This table holds calculated change in volume per atom and distance to the site's neighbours for 18 point defects in crystals that contain aluminium. The method was PET-MAD-S 1.6, and the program was UPET.

```
crystal      crystal structure                      defect  change in volume (%)  mean distance to neighbours (Å)
Sc2AlIn2N5                Imm2                       20% O                 3.567                           2.3535
Al3Ga2P5                  Imm2  Zn-doped, cell of 30 atoms                 0.120                           2.3652
Al5Ga3AsP7                 R3m  Zn-doped, cell of 48 atoms                 0.037                           2.3697
Al4GaP5                    R3m  Cd-doped, cell of 30 atoms                 1.607                           2.5123
Al3In2As3P2                R3m   S-doped, cell of 30 atoms                 0.158                           2.5132
AlNi                 CsCl type  Mo-doped, cell of 32 atoms                 1.347                           2.5238
AlGa2As3                 I-4m2  Mg-doped, cell of 30 atoms                 0.936                           2.5556
TiAl6Pt2                I4/mmm  Zn-doped, cell of 36 atoms                −0.180                           2.5635
AlGa7Pt4                 P-43m  Zn-doped, cell of 48 atoms                −0.029                           2.6016
Al3Ir                 P6_3/mmc                    12.5% Co                −1.104                           2.6142
AlGa3Sb4                   R3m                    16.7% Si                 0.010                           2.6290
Al3Ru4Mo                I4/mmm  Ag-doped, cell of 32 atoms                 0.961                           2.6896
NbAl10W                   P312  Ge-doped, cell of 36 atoms                 0.105                           2.8055
Al2Cu                    P-3m1  Sn-doped, cell of 27 atoms                 2.734                           2.8549
Al5Ag2                    R-3m                       5% Cd                 1.356                           2.8801
TiTaAl8                   P2/m  Pb-doped, cell of 40 atoms                 2.038                           2.9639
ZrAl3                   I4/mmm  In-doped, cell of 32 atoms                 1.072                           2.9868
Sc3AlC                   Pm-3m                      25% Ga                −0.747                           3.1694
```

Of all entries, Sc2AlIn2N5 with 20% O has the largest change in volume per atom (3.567 %) and Al3Ir with 12.5% Co the smallest (−1.104 %). The table shows no clear tendency connecting change in volume per atom with distance to the site's neighbours.